**Computed density of states near the Fermi level and work function of films that contain tantalum**

Here we gather the calculated density of states near the Fermi level and work function of 11 films that contain tantalum. Every value was obtained with r2SCAN+SOC using the unnamed plane-wave code. The structures used here were not relaxed with the same method but had been relaxed beforehand with PBE.

| crystal | crystal structure | film | DOS within 0.2 eV of the Fermi level (states/eV per atom) | work function (eV) |
|---|---|---|---|---|
| TaMoCN(11-20) | P3m1 | 7.3 Å | 0.364 | 3.82 |
| TaN(11-20) | WC type | 10.3 Å | 0.399 | 4.58 |
| TaW2N3(11-20) | P-6m2 | 7.3 Å | 0.401 | 4.61 |
| Ta3Mo2Si10(0001) | – | 11 Å, Mo at the surface | 0.491 | 4.43 |
| TaWSi2GeSn(100) | – | 8 Å, Sn at the surface | 0.518 | 4.66 |
| TiTaAl4(010) | Amm2 | 5.9 Å | 0.560 | 4.32 |
| TaSi2(0001) | P6_222 | 13.2 Å | 0.605 | 4.23 |
| TiTaN2(10-10) | P-3m1 | 5.1 Å | 0.654 | 4.15 |
| Ta3Nb2Si10(0001) | – | 11 Å, Nb at the surface | 0.665 | 4.08 |
| Ti2Ta3Si10(0001) | – | 11 Å, Ti at the surface | 0.681 | 3.92 |
| TaWMo2(010) | Cmm2 | 9.1 Å | 0.713 | 4.72 |

In this table, the work function and the density of states near the Fermi level show no clear relation to each other. Grouping the table in two, the 4 crystals that contain nitrogen reach a mean density of states near the Fermi level of 0.455 states/eV per atom, and the other crystals one of 0.605 states/eV per atom.